### Minimum direct gap and effective hole mass of crystals that contain caesium: calculated values

The following table covers 11 crystals that contain caesium. The minimum direct gap and effective hole mass given there were calculated in GPAW 26.7.0 with LDA. For the structures themselves, I relied on an earlier relaxation with r2SCAN.

| crystal | minimum direct gap (eV) | hole mass (mₑ) |
|---|---|---|
| Cs2TeCl6 (Fm-3m) | 2.7 | 2.2 |
| CsMgI3 (P6_3/mmc) | 3.1 | 1.0 |
| CsNiI3 (P6_3/mmc) | 0.5 | 3.0 |
| Cs2AgSbCl6 (Fm-3m) | 2.2 | 0.4 |
| CsBaBr3 (Pnma) | 4.0 | 1.5 |
| CsPbF3 (R3c) | 3.4 | 0.6 |
| CsMnI3 (P6_3/mmc) | 1.5 | 2.4 |
| CsSnF3 (R3c) | 3.6 | 1.3 |
| CsGeF3 (R3c) | 4.1 | 1.2 |
| CsClO3 (R3m) | 5.2 | 2.9 |
| CsHgAs3O6 (R3) | 1.8 | 0.9 |

At 3.0 mₑ, the effective hole mass of CsNiI3 is the largest in the table. That of Cs2AgSbCl6, at 0.4 mₑ, is the smallest. As far as this table shows, the effective hole mass gives no clear indication of the minimum direct gap. For CsGeF3 1.2 mₑ, CsSnF3 1.3 mₑ, CsPbF3 0.6 mₑ, in which one element is replaced by the next one down its group, the effective hole mass follows no consistent direction.